### Crystals that contain vanadium compared by transverse speed of sound, mean nearest-neighbour distance, Poisson's ratio and longitudinal speed of sound

Calculations with PBEsol, run in GPAW, supplied the transverse speed of sound, mean nearest-neighbour distance, Poisson's ratio and longitudinal speed of sound of the 6 crystals that contain vanadium collected in the table below.

| crystal | transverse speed of sound (km/s) | mean nearest-neighbour distance (Å) | Poisson's ratio | longitudinal speed of sound (km/s) |
|---|---|---|---|---|
| VN (rock salt) | 5.2 | 2.044 | 0.2827 | 9.518 |
| Zr3VC4 (Cmmm) | 5.2 | 2.230 | 0.2115 | 8.568 |
| V2Al (I4/mmm) | 4.4 | 2.555 | 0.2450 | 7.508 |
| VMo2SiC4 (P3m1) | 3.3 | 1.957 | 0.3677 | 7.161 |
| VGaC2 (P6_3mc) | 3.4 | 1.908 | 0.3538 | 7.089 |
| VZn3 (Cu3Au type) | 3.1 | 2.660 | 0.2659 | 5.551 |

- Of all the crystals listed, VZn3 has the largest mean nearest-neighbour distance, namely 2.660 Å, and VGaC2 the smallest, namely 1.908 Å.
- There is a general trend linking the two properties. Crystals whose Poisson's ratio is higher mostly have a mean nearest-neighbour distance that is smaller.
- VZn3 and Zr3VC4 go against the tendency: VZn3 has the higher Poisson's ratio of the two (0.2659 against 0.2115), while its mean nearest-neighbour distance is larger (2.660 Å against 2.230 Å).